### Defect formation energy and maximum gap near the Fermi level of selected silicon vacancies

Using VASP 6.6.1 at the PBEsol level, the defect formation energy and maximum gap near the Fermi level were obtained for 8 silicon vacancies. They are listed below.

| crystal | crystal structure | defect | defect formation energy (eV) | max. gap near the Fermi level (eV) |
|---|---|---|---|---|
| Si3SnO8 | C2 | Si vacancy (site 1 of 2), cell of 23 atoms | 15.95 | 2.10 |
| SiGeO4 | Pc | Si vacancy, cell of 23 atoms | 14.94 | 2.30 |
| Si2GeN4 | P2_1/m | Si vacancy (site 2 of 2), cell of 41 atoms | 11.93 | 2.89 |
| TiSiN2O | Cc | Si vacancy, cell of 29 atoms | 10.05 | 1.26 |
| Si5GeC6 | P3m1 | Si vacancy (site 3 of 5), cell of 47 atoms | 7.29 | 0.46 |
| Si5SnN8 | Pm | Si vacancy (site 2 of 5), cell of 27 atoms | 7.25 | 1.73 |
| Si3Ge | R3m | Si vacancy (next to 4 Si), cell of 27 atoms | 2.95 | 0.27 |
| Si5Ge3 | P3m1 | Si vacancy (site 4 of 5), cell of 31 atoms | 2.51 | 0.38 |

The maximum gap near the Fermi level ranges from 0.27 eV for the Si vacancy in Si3Ge to 2.89 eV for the Si vacancy in Si2GeN4. Crystals with a higher defect formation energy mostly have a larger maximum gap near the Fermi level as well. The Si vacancy in Si3SnO8 and the Si vacancy in Si2GeN4 go against this: the Si vacancy in Si3SnO8 has the higher defect formation energy (15.95 eV against 11.93 eV), yet its maximum gap near the Fermi level is smaller (2.10 eV against 2.89 eV). The 3 crystals that contain nitrogen have a mean maximum gap near the Fermi level of 1.96 eV. The others average 1.10 eV. All defects are taken as neutral, with energies referred to the pure elements for the atoms exchanged.